We calculated the formation energy and band gap of 15 crystals that contain scandium with LDA in SIESTA. The results are collected in the table below. Only the mean atomic mass does not come from the calculations. It is computed from the formula. Measured band gaps are usually larger than those calculated with LDA. Whether each of these crystals can be made is not something this kind of calculation can tell. Some of them exist only on paper.

| crystal | mean atomic mass (u) | formation energy (eV/atom) | band gap (eV) |
|---|---|---|---|
| YSc2GaN4 (P1) | 38.07 | −1.911 | 0.528 |
| ScTaNbAlO8 (Cm) | 39.48 | −3.415 | 3.245 |
| ScGaAg2 (Heusler) | 82.60 | −0.376 | 0.000 |
| ScAlN2 (P4/mmm) | 24.99 | −2.035 | 0.494 |
| Sc2CuAg (P4mm) | 65.33 | −0.145 | 0.000 |
| LiSc2Ir (Heusler) | 72.27 | −0.685 | 0.000 |
| ScBN2 (P-6m2) | 20.95 | −0.418 | 0.000 |
| YSc4InN6 (Cmmm) | 38.97 | −2.064 | 0.167 |
| ScInAg2 (Heusler) | 93.88 | −0.397 | 0.000 |
| Y3Sc2Ga3N8 (Cm) | 42.37 | −1.658 | 1.385 |
| Sc2AlN3 (P2_1/m) | 26.49 | −2.258 | 0.248 |
| Sc2Ge2S5 (P-3m1) | 43.94 | −1.329 | 0.791 |
| ScAg2 (I4/mmm) | 86.90 | −0.374 | 0.000 |
| Sc4Ge2Te5Se3 (R3m) | 85.71 | −1.033 | 0.000 |
| NaScZn4As4 (P2/m) | 62.92 | −0.438 | 0.000 |

In general, the formation energy is lower where the band gap is larger, although there are exceptions. The tendency does not hold for Y3Sc2Ga3N8 and Sc2AlN3. For Y3Sc2Ga3N8, the band gap is 1.385 eV and the formation energy is −1.658 eV/atom. For Sc2AlN3, they are 0.248 eV and −2.258 eV/atom. So Y3Sc2Ga3N8 has the larger band gap but the higher formation energy. A further exception is Sc2Ge2S5 compared with YSc4InN6. The band gap of Sc2Ge2S5 is larger (0.791 eV versus 0.167 eV), while its formation energy is higher (−1.329 eV/atom versus −2.064 eV/atom).